# Table of elastic constant C11, elastic constant C44 and effective electron mass for crystals of four elements

The data set covers 20 crystals of four elements. Their elastic constant C11, elastic constant C44 and effective electron mass are computed values, from PBEsol calculations run in VASP.

```
crystal             C11 (GPa)  C44 (GPa)  electron mass (mₑ)
Ga2CdSiAs4 (I-42m)      104.1         49                0.03
CsNaGeF6 (F-43m)         40.1         15                0.64
Mg4CdSe3S2 (I-4m2)       80.2         24                0.19
LiAg3H4F8 (R-3m)         47.7          4                0.60
ZnCd5Se3S3 (P3m1)        86.5         15                0.08
Mg2HgSe2S (I-4m2)        79.5         23                0.13
Rb2NbSbO6 (Fm-3m)       370.2        108                0.34
Mg3Zn2CdSe6 (P31m)       78.9         15                0.12
MgZn2TeS2 (P3m1)         99.2         20                0.15
SrLiIn3P4 (P-43m)        71.4         13                0.05
Ba2ZrHfO6 (Fm-3m)       334.9         92                0.47
Mg2HgTe2S (P3m1)         65.0         10                0.09
K2Be2SbAs (P-6m2)       108.2         17                0.45
Rb2KAu3Sb2 (R-3m)        32.0          8                0.29
ScInW2O8 (P-3m1)         91.5         13                1.17
MgAl4PbO8 (F-43m)       224.8         49                1.79
Cs2ZnS2O6 (R-3m)        108.5         19                0.52
ZnGa4CdO8 (F-43m)       229.9         91                0.21
Ba2AuClO2 (R-3m)         74.2         12                0.66
NaMgCuTe2 (P-4m2)        67.0          0                0.12
```

Sorting the table by elastic constant C11 shows that the elastic constant C44 is mostly higher where the elastic constant C11 is higher, though not in every case. One counter-example is K2Be2SbAs, whose elastic constant C11 of 108.2 GPa is higher than the 80.2 GPa of Mg4CdSe3S2. Even so, its elastic constant C44 is lower, at 17 GPa compared with 24 GPa. The highest elastic constant C11 in the table belongs to Rb2NbSbO6 (370.2 GPa), and the lowest to Rb2KAu3Sb2 (32.0 GPa).